### Band gap, effective electron mass and mean nearest-neighbour distance of crystals that contain hydrogen

This entry holds the band gap, effective electron mass and mean nearest-neighbour distance of 16 crystals that contain hydrogen, as calculated with vdW-DF-cx in SIESTA 5.4.2.

\begin{tabular}{lrrr}
\hline
crystal & band gap (eV) & electron mass (mₑ) & mean nearest-neighbour distance (Å) \\
\hline
KCdHCO3 (P-6m2) & 1.40 & 0.34 & 1.669 \\
Li4H3I (Pm-3m) & 3.46 & 0.57 & 2.544 \\
H2SO3 (P1) & 5.06 & 1.59 & 1.197 \\
CaH12Br2O6 (P321) & 4.37 & 0.40 & 1.192 \\
Li4HI3 (Pm-3m) & 3.33 & 0.50 & 2.906 \\
H2SeO3 (P1) & 3.77 & 1.13 & 1.233 \\
MgH2 (Pbcn) & 3.70 & 0.52 & 1.924 \\
KScH2F2 (R3m) & 3.43 & 7.09 & 2.143 \\
KAl2TlH8 (Cmmm) & 1.70 & 0.34 & 1.915 \\
Sc2H3Br3 (R32) & 1.84 & 0.83 & 2.230 \\
Na3LiH4 (Pm-3m) & 3.56 & 0.63 & 2.361 \\
CdAgHCO3 (P-6m2) & 1.63 & 0.36 & 1.626 \\
RbCdHCO3 (P-6m2) & 1.10 & 0.32 & 1.707 \\
ScInH2F2 (R3m) & 0.67 & 0.30 & 2.037 \\
K2HBrO (P2\_1/m) & 3.83 & 0.42 & 2.053 \\
CsCdHCO3 (P-6m2) & 0.84 & 0.32 & 1.767 \\
\hline
\end{tabular}

- In most pairs of crystals, the one with the larger effective electron mass also has the larger band gap.
- For KScH2F2 and CaH12Br2O6 the order is different: KScH2F2 has the larger effective electron mass (7.09 mₑ versus 0.40 mₑ), while its band gap (3.43 eV) is smaller than that of CaH12Br2O6 (4.37 eV).
- A further exception is Sc2H3Br3 compared with K2HBrO. Although Sc2H3Br3 has a larger effective electron mass (0.83 mₑ versus 0.42 mₑ), its band gap of 1.84 eV is smaller than the 3.83 eV found for K2HBrO.